Calculated density of states near the Fermi level and Fermi velocity for crystals that contain selenium

Below you'll find 11 crystals that contain selenium with their density of states near the Fermi level and Fermi velocity. These are calculated values. The method was PBEsol, run in FLEUR. The geometries come from an earlier relaxation with PBE+D3(BJ). That is not the method behind the values here. The mean atomic mass column comes straight from the formula, not from any calculation.

```
crystal  structure  mean atomic mass (u)  DOS within 0.2 eV of the Fermi level (states/eV per atom)  mean Fermi velocity (×10⁵ m/s)
TiSe2    CdI2 type                    69                                                      0.319                           4.284
VSe2     CdI2 type                    70                                                      0.790                           3.108
GaAgSeS        R3m                    72                                                      0.812                           3.599
NiTeSe        P3m1                    88                                                      0.482                           5.646
AuBSe2        P3m1                    91                                                      0.254                           8.360
SnTeSe        P3m1                   108                                                      0.474                           6.067
PtSe2    CdI2 type                   118                                                      0.253                           4.653
HfTeSe        P3m1                   128                                                      0.231                           4.321
PtTeSe        P3m1                   134                                                      0.342                           5.457
BiSe     rock salt                   144                                                      0.713                           9.902
BiSe     NiAs type                   144                                                      0.502                           8.049
```

The density of states near the Fermi level ranges from 0.231 states/eV per atom for HfTeSe to 0.812 states/eV per atom for GaAgSeS. Sorting by density of states near the Fermi level doesn't bring the mean atomic mass into any clear order.